Calculated lattice parameter a and Fermi velocity for 10 crystals with the antifluorite structure. Method MS2, program VASP. The mean atomic mass column comes from the formula, not from the calculations.

| crystal | a (Å) | mean Fermi velocity (×10⁵ m/s) | mean atomic mass (u) |
|---|---|---|---|
| Al2Ni | 5.628 | 9.15 | 37.55 |
| Al2Rh | 5.827 | 8.13 | 52.29 |
| Al2Ir | 5.846 | 8.52 | 82.06 |
| Al2Pt | 5.894 | 10.14 | 83.01 |
| Ga2Pt | 5.900 | 10.86 | 111.51 |
| Cd2Pt | 6.346 | 10.51 | 139.97 |
| In2Pt | 6.360 | 11.59 | 141.57 |
| In2Au | 6.518 | 11.97 | 142.20 |
| Hg2Ge | 6.559 | 9.79 | 157.94 |
| In2Bi | 7.348 | 5.90 | 146.21 |

The largest lattice parameter a belongs to In2Bi (7.348 Å) and the smallest to Al2Ni (5.628 Å). Crystals with a higher mean atomic mass mostly have a larger lattice parameter a as well. Hg2Ge and In2Bi go against the trend. Mean atomic mass: 157.94 u and 146.21 u. Lattice parameter a: 6.559 Å and 7.348 Å, so the lattice parameter a of Hg2Ge is smaller. Crystals that contain indium: 3, mean lattice parameter a 6.742 Å. All others: mean 6.000 Å. Al2Pt 5.894 Å, Ga2Pt 5.900 Å, In2Pt 6.360 Å. Lattice parameter a increases with each step down the group.